**Crystals of space group Pm: calculated volume per atom and transverse speed of sound**

The values in the table below are the volume per atom and transverse speed of sound of 10 crystals of space group Pm, calculated with PET-OMat-S using UPET.

```
crystal        volume per atom (Å³)  transverse speed of sound (km/s)
Co2Ni2Si3Ge                    12.3                               3.2
Co3IrSi4                       12.4                               3.4
Zr2Hf4C5N                      12.6                               4.0
Ni3Cu3Sn2                      13.5                               2.2
CoNi2PdSi2Ge2                  13.5                               2.8
Co3PdGe4                       14.1                               2.6
NiPt2IrSi4                     14.4                               2.7
AlGa2AsN2                      15.6                               3.1
Ni3Au3Sn2                      16.2                               1.3
V3Bi3N8                        16.3                               1.8
```

The volume per atom ranges from 12.3 Å³ for Co2Ni2Si3Ge up to 16.3 Å³ for V3Bi3N8. The transverse speed of sound tends to move opposite to the volume per atom, in the sense that crystals whose volume per atom is larger mostly have a lower transverse speed of sound. Not every pair fits, though. AlGa2AsN2 has a volume per atom of 15.6 Å³ and Ni3Cu3Sn2 one of 13.5 Å³, so AlGa2AsN2 is the one with the larger volume per atom, and still its transverse speed of sound of 3.1 km/s is higher than the 2.2 km/s of Ni3Cu3Sn2. Among the crystals that contain cobalt, of which there are 4, the mean volume per atom comes to 13.1 Å³. The other crystals have a mean of 14.8 Å³.